### Table of surface energy and mean nearest-neighbour distance for films with (110) faces

We calculated the surface energy and mean nearest-neighbour distance of 6 films with (110) faces with PET-OMAD-S, using UPET 0.3.1, and list them in the following table.

```json
[
  {"crystal": "TiN(110)", "crystal structure": "rock salt", "film": "10.5 Å", "surface energy (J/m²)": 3.043, "mean nearest-neighbour distance (Å)": 2.039},
  {"crystal": "MgSiN2(110)", "crystal structure": "I-42d", "film": "6.5 Å", "surface energy (J/m²)": 2.167, "mean nearest-neighbour distance (Å)": 1.782},
  {"crystal": "Ta2AlCu(110)", "crystal structure": "Pmmm", "film": "9.2 Å", "surface energy (J/m²)": 2.151, "mean nearest-neighbour distance (Å)": 2.712},
  {"crystal": "AlP(110)", "crystal structure": "zinc blende", "film": "11.6 Å", "surface energy (J/m²)": 1.020, "mean nearest-neighbour distance (Å)": 2.343},
  {"crystal": "CdSe(110)", "crystal structure": "rock salt", "film": "16.0 Å", "surface energy (J/m²)": 0.581, "mean nearest-neighbour distance (Å)": 2.723},
  {"crystal": "Zr5Te4(110)", "crystal structure": "I4/m", "film": "7.6 Å", "surface energy (J/m²)": 0.577, "mean nearest-neighbour distance (Å)": 2.894}
]
```

Of all entries, TiN(110) has the highest surface energy, at 3.043 J/m², and Zr5Te4(110) the lowest surface energy, at 0.577 J/m². Crystals with a higher surface energy tend to have a smaller mean nearest-neighbour distance. The trend does not hold for TiN(110) and MgSiN2(110), among others: TiN(110) has the higher surface energy of the two (3.043 J/m² against 2.167 J/m²) but a larger mean nearest-neighbour distance (2.039 Å against 1.782 Å). MgSiN2(110) and Ta2AlCu(110) have nearly the same surface energy, 2.167 J/m² and 2.151 J/m², but their mean nearest-neighbour distance differs clearly, 1.782 Å against 2.712 Å.